Calculations with PET-MAD-S 1.6 in UPET supply the density, lattice parameter a and formation energy of 6 crystals of space group P4/nmm that contain carbon, and these values make up the table below. The mean atomic mass requires no calculation of the kind described above, since it is fixed by the formula.

```
crystal  density (g/cm³)  a (Å)  formation energy (eV/atom)  mean atomic mass (u)
ScAgC2              5.71   3.60                        0.11                 44.21
LaRuC               7.24   3.75                       −0.09                 84.00
NbSiC               6.13   3.26                       −0.16                 44.33
NbAlC               5.71   3.20                       −0.36                 43.97
NbWC               12.23   3.19                       −0.43                 96.25
HfTiC2              9.09   3.19                       −1.05                 62.59
```

The 3 crystals that contain niobium have a mean lattice parameter a of 3.22 Å, the others one of 3.51 Å. A higher formation energy is generally accompanied by a larger lattice parameter a in this table. The tendency does not hold in every case. Compare ScAgC2 and LaRuC: the former has the higher formation energy (0.11 eV/atom against −0.09 eV/atom), but its lattice parameter a is smaller (3.60 Å against 3.75 Å).